### Crystals that contain cadmium and their calculated density of states near the Fermi level and Fermi velocity

LDA (VWN) calculations with FLEUR were performed for 10 crystals that contain cadmium, and the resulting density of states near the Fermi level and Fermi velocity are given in the table. All calculations were carried out on structures previously relaxed with PBE. The values of the mean atomic mass are derived from the composition alone and are not results of the calculations.

\begin{tabular}{lrrr}
\hline
crystal & DOS within 0.2 eV of the Fermi level (states/eV per atom) & mean Fermi velocity (×10⁵ m/s) & mean atomic mass (u) \\
\hline
MnCd2Rh (Heusler) & 0.659 & 4.35 & 95.7 \\
Zn3Cd (Pmm2) & 0.274 & 11.02 & 77.1 \\
Mn2CdHg (Heusler) & 0.614 & 3.81 & 105.7 \\
LiCd (Fd-3m) & 0.341 & 9.99 & 59.7 \\
Mn2ZnCd (P4/mmm) & 0.866 & 3.11 & 71.9 \\
LiMgCdPd (F-43m) & 0.371 & 9.21 & 62.5 \\
Cd3Pd (Cu3Au type) & 0.321 & 11.64 & 110.9 \\
Cd2TeSe (P4/mmm) & 0.368 & 4.54 & 107.8 \\
Cd2TeSe (P-6m2) & 0.183 & 3.87 & 107.8 \\
CdFeCo2 (Heusler) & 0.959 & 2.57 & 71.5 \\
\hline
\end{tabular}

Among the crystals listed, CdFeCo2 exhibits the highest density of states near the Fermi level, at 0.959 states/eV per atom, while Cd2TeSe (P-6m2) exhibits the lowest, at 0.183 states/eV per atom. A broad inverse correlation between density of states near the Fermi level and Fermi velocity is observed, with a higher density of states near the Fermi level mostly going together with a lower Fermi velocity.

One counterexample is found in LiCd, whose density of states near the Fermi level is higher than that of Cd2TeSe (P-6m2) (0.341 states/eV per atom against 0.183 states/eV per atom) while its Fermi velocity is higher (9.99 ×10⁵ m/s against 3.87 ×10⁵ m/s). When the crystals are divided according to whether they contain manganese, mean densities of states near the Fermi level of 0.713 states/eV per atom (for the 3 that do) and 0.402 states/eV per atom (for the others) are obtained.